**Density and volume per atom of crystals of space group Pmn2_1 from calculation**

We calculated the density and volume per atom of 16 crystals of space group Pmn2_1 with r2SCAN in the unnamed plane-wave code. The results are collected in the table. The column with the mean atomic mass follows from the formula alone. Not all of these crystals are necessarily accessible in practice. The calculations do not address this, and some structures are purely hypothetical.

\begin{tabular}{lrrr}
\hline
crystal & density (g/cm³) & mean atomic mass (u) & volume per atom (Å³) \\
\hline
VWC & 11.8 & 82.26 & 11.59 \\
CoAuSi2 & 9.3 & 78.02 & 14.00 \\
FePdB2 & 8.5 & 45.97 & 8.94 \\
V2CoRuGe2 & 8.3 & 67.86 & 13.50 \\
NiPdSiGe & 7.8 & 66.46 & 14.08 \\
FeNiB2 & 7.3 & 34.04 & 7.72 \\
SrTi2PbO6 & 6.6 & 48.65 & 12.25 \\
FePI & 6.5 & 71.24 & 18.25 \\
CoNiSi2 & 6.2 & 43.45 & 11.69 \\
TiNiSi2 & 5.3 & 40.68 & 12.83 \\
CsRbPb2Br6 & 5.0 & 111.22 & 37.25 \\
SiGe3 & 4.6 & 61.49 & 22.03 \\
GaAlAs2 & 4.5 & 61.64 & 22.82 \\
Si2SnC & 4.3 & 46.72 & 17.85 \\
ZnCu2SiS4 & 4.0 & 43.60 & 17.92 \\
Al2AsP & 3.1 & 39.96 & 21.68 \\
\hline
\end{tabular}

Among these crystals, the volume per atom is largest for CsRbPb2Br6, at 37.25 Å³, and smallest for FeNiB2, at 7.72 Å³. The volume per atom and the density tend to run in opposite directions: a larger volume per atom usually comes with a lower density. The tendency fails for CoAuSi2 and FeNiB2. Although CoAuSi2 has the larger volume per atom, 14.00 Å³ against 7.72 Å³, its density of 9.3 g/cm³ is higher than the 7.3 g/cm³ of FeNiB2. Because its mean atomic mass of 78.02 u exceeds the 34.04 u of FeNiB2, CoAuSi2 has the higher density, although its volume per atom is larger. A similar volume per atom does not imply a similar density: VWC and CoNiSi2 have 11.59 Å³ and 11.69 Å³ in the first, but 11.8 g/cm³ and 6.2 g/cm³ in the second. A mean volume per atom of 11.58 Å³ is found for the 4 crystals that contain nickel, against 18.17 Å³ for the remaining ones.